**The minimum direct gap and ionisation energy of films with (10-10) faces as calculated**

Calculations with r2SCAN in VASP supply the minimum direct gap and ionisation energy of 11 films with (10-10) faces, and the table collects the results. Before these calculations, the crystal structures had been relaxed with a different method, namely PBEsol.

```
crystal         crystal structure                     film  minimum direct gap (eV)  ionisation energy (eV)
CsRbCl2(10-10)              P-3m1                   16.0 Å                     5.31                   6.568
MgO(10-10)               wurtzite                   17.2 Å                     3.67                   5.665
SiO2(10-10)                P3_221                   11.4 Å                     3.17                   7.691
AlN(10-10)               wurtzite                    5.4 Å                     3.16                   5.908
SiC(10-10)                 P6_3mc          8.0 Å, H-capped                     3.15                   5.230
MgTe(10-10)              wurtzite                    7.9 Å                     3.09                   6.154
CdTe(10-10)              wurtzite                   15.9 Å                     1.61                   5.503
Ga3As2P(10-10)             P6_3mc                   10.2 Å                     1.27                   5.152
InSb(10-10)                     –  12 Å, Sb at the surface                     0.90                   4.745
SiGe(10-10)              wurtzite         16.9 Å, H-capped                     0.86                   4.438
Li6SbAs(10-10)               R-3m                    6.5 Å                     0.82                   3.393
```

CsRbCl2(10-10) stands out with a minimum direct gap of 5.31 eV, the largest in the table, while the minimum direct gap of Li6SbAs(10-10), at 0.82 eV, is the smallest. A general trend links the two properties, in that a higher ionisation energy usually comes with a larger minimum direct gap. A counterexample is provided by MgTe(10-10), whose ionisation energy of 6.154 eV is higher than the 5.665 eV of MgO(10-10), while its minimum direct gap (3.09 eV) is nevertheless smaller than the 3.67 eV of MgO(10-10). Although SiC(10-10) and Ga3As2P(10-10) hardly differ in ionisation energy (5.230 eV and 5.152 eV), they are clearly apart in minimum direct gap, the values being 3.15 eV for SiC(10-10) and 1.27 eV for Ga3As2P(10-10).